Below are the calculated band gap and effective electron mass of 10 crystals that contain strontium. The calculations used WC as implemented in FLEUR MaX-R8.1. Structural relaxation was carried out in advance with r2SCAN, and the values were calculated for those structures. The mean atomic mass depends only on the formula of a crystal and is therefore not part of the calculated results.

| crystal | structure | band gap (eV) | mean atomic mass (u) | electron mass (mₑ) |
|---|---|---|---|---|
| Sr2HfSiO6 | Fm-3m | 4.267 | 47.8 | 0.69 |
| Sr2CaO3 | P-3m1 | 3.255 | 43.9 | 0.53 |
| SrCa2AsBr3 | P4/mmm | 1.312 | 68.9 | 0.41 |
| Sr3AsBr3 | Pm-3m | 1.474 | 82.5 | 0.39 |
| Sr2CaSe3 | P-3m1 | 2.059 | 75.4 | 0.39 |
| Sr2HfGeO6 | Fm-3m | 4.525 | 52.2 | 0.36 |
| Sr2AlSbO6 | Fm-3m | 2.279 | 42.0 | 0.30 |
| SrAgSCl | P4/nmm | 1.116 | 65.8 | 0.26 |
| Sr2GaSbO6 | Fm-3m | 1.074 | 46.3 | 0.20 |
| Sr2AuP | Heusler | 0.528 | 100.8 | 0.14 |

- In most pairs of crystals, the one with the larger effective electron mass also has the larger band gap.
- The comparison of SrCa2AsBr3 with Sr2HfGeO6 runs against the tendency: the effective electron mass of SrCa2AsBr3 is larger (0.41 mₑ against 0.36 mₑ), whereas its band gap is smaller (1.312 eV against 4.525 eV).
- The effective electron mass ranges from 0.14 mₑ for Sr2AuP to 0.69 mₑ for Sr2HfSiO6.

With WC, calculated band gaps tend to be smaller than measured values.